Sheets that contain sulfur, computed electron affinity, ionisation energy and band gap

This entry records calculated electron affinity, ionisation energy and band gap for 7 sheets that contain sulfur. All values were obtained with rev-vdW-DF2 as implemented in CP2K 2026.2. Structural relaxation was carried out separately, with r2SCAN+D3(BJ), before the present calculations.

| crystal | form | electron affinity (eV) | ionisation energy (eV) | band gap (eV) |
|---|---|---|---|---|
| GaInSeS | 3 layers | 4.15 | 5.52 | 1.4 |
| MoSeS | single layer | 4.21 | 5.76 | 1.6 |
| Ga3In3Se4S2 | 2 layers | 4.51 | 5.70 | 1.2 |
| HfS2 | 3 layers | 5.31 | 6.57 | 1.3 |
| ZrHf3Se3S5 | single layer | 5.35 | 6.15 | 0.8 |
| Hf4TiSnS12 | single layer | 6.06 | 6.61 | 0.5 |
| HfSn3S8 | 3 layers | 6.21 | 6.99 | 0.8 |

Crystals with a higher ionisation energy tend to have a larger electron affinity as well. The tendency does not hold for MoSeS and Ga3In3Se4S2. Although the ionisation energy of MoSeS is higher (5.76 eV, compared with 5.70 eV), its electron affinity of 4.21 eV is smaller than the 4.51 eV of Ga3In3Se4S2.